# Table of longitudinal speed of sound and shear modulus for crystals of space group C2/m that contain oxygen

This table holds calculated longitudinal speed of sound and shear modulus for 11 crystals of space group C2/m that contain oxygen, obtained with SevenNet-l3i5 in SevenNet 0.13.0. Unlike the other columns, the mean atomic mass was fixed by the formula alone.

| crystal | longitudinal speed of sound (km/s) | mean atomic mass (u) | shear modulus (GPa) |
|---|---|---|---|
| Zr3Hf2O10 | 6.88 | 52.7 | 98.64 |
| Hf3VO8 | 6.32 | 59.5 | 86.07 |
| ScGaO3 | 7.18 | 32.5 | 63.47 |
| Ca2HfRuO6 | 6.43 | 45.6 | 61.57 |
| AlInO3 | 6.54 | 38.0 | 61.32 |
| Mg4ZrHfO8 | 6.55 | 35.4 | 60.80 |
| La4B2O5 | 5.04 | 59.8 | 49.16 |
| LuScTi2O7 | 6.40 | 38.9 | 44.22 |
| La2YAu3O6 | 4.08 | 87.8 | 19.84 |
| Lu2Pb2O7 | 3.79 | 79.7 | 19.38 |
| Ba2Bi2Se3O2 | 2.78 | 106.8 | 15.82 |

Where the mean atomic mass was higher, the longitudinal speed of sound was usually lower. This did not hold for Zr3Hf2O10 and AlInO3. Zr3Hf2O10 had a higher mean atomic mass (52.7 u, against 38.0 u for AlInO3), and yet its longitudinal speed of sound was higher: 6.88 km/s against 6.54 km/s. Averaged over the 4 crystals that contain hafnium, the longitudinal speed of sound was 6.54 km/s, compared with 5.12 km/s for the others.

Calculations of this kind do not tell whether every crystal here can be made. Some of them exist only on paper.